Substitution energy, distance to the site's neighbours and change in volume per atom for point defects in crystals that contain nitrogen

The data cover 11 point defects in crystals that contain nitrogen. Their substitution energy, distance to the site's neighbours and change in volume per atom were computed in SevenNet at the SevenNet-l3i5+D3(BJ) level.

```
crystal    crystal structure                      defect  substitution energy (eV)  mean distance to neighbours (Å)  change in volume (%)
Y2Sc3N5                 C2/m   C-doped, cell of 30 atoms                     3.418                            2.359                   0.6
Sc3AlInN5                R3m  Co-doped, cell of 40 atoms                     3.835                            2.154                  -0.4
ScIn3N4                 P3m1   C-doped, cell of 32 atoms                     3.472                            2.149                   0.5
Ta3N5                   Cmcm  Re-doped, cell of 48 atoms                     3.899                            2.069                  -0.5
Al2B3N5                   Cm  Sn-doped, cell of 30 atoms                     4.973                            2.012                   2.4
AlIn2N3                 P3m1  Ge-doped, cell of 24 atoms                     2.270                            2.008                   0.9
Ge3N4                   P31c   O-doped, cell of 28 atoms                    -1.333                            1.940                   1.6
Ca3BN3                P4/mmm  Si-doped, cell of 28 atoms                     4.776                            1.867                   6.5
Si3Ge3N8                 P-6  Al-doped, cell of 28 atoms                     1.276                            1.848                   2.1
LaBN2                    P-1   S-doped, cell of 24 atoms                     0.188                            1.847                   3.2
Si3N4                 P6_3/m  Ge-doped, cell of 28 atoms                     2.631                            1.823                   1.5
```

The largest change in volume per atom in the table belongs to Si-doped Ca3BN3, at 6.5 %. The smallest belongs to Re-doped Ta3N5, at -0.5 %. The change in volume per atom mostly falls as the distance to the site's neighbours rises. Crystals with a larger distance to the site's neighbours usually show a smaller change in volume per atom. C-doped Y2Sc3N5 and Re-doped Ta3N5 go against this tendency. C-doped Y2Sc3N5 has the larger distance to the site's neighbours of the two (2.359 Å against 2.069 Å). Yet its change in volume per atom is larger (0.6 % against -0.5 %). Likewise, Sn-doped Al2B3N5 runs against the tendency when compared with Ge-doped Si3N4. Its distance to the site's neighbours of 2.012 Å is larger than the 1.823 Å of Ge-doped Si3N4. Its change in volume per atom of 2.4 % is larger than the 1.5 % of Ge-doped Si3N4.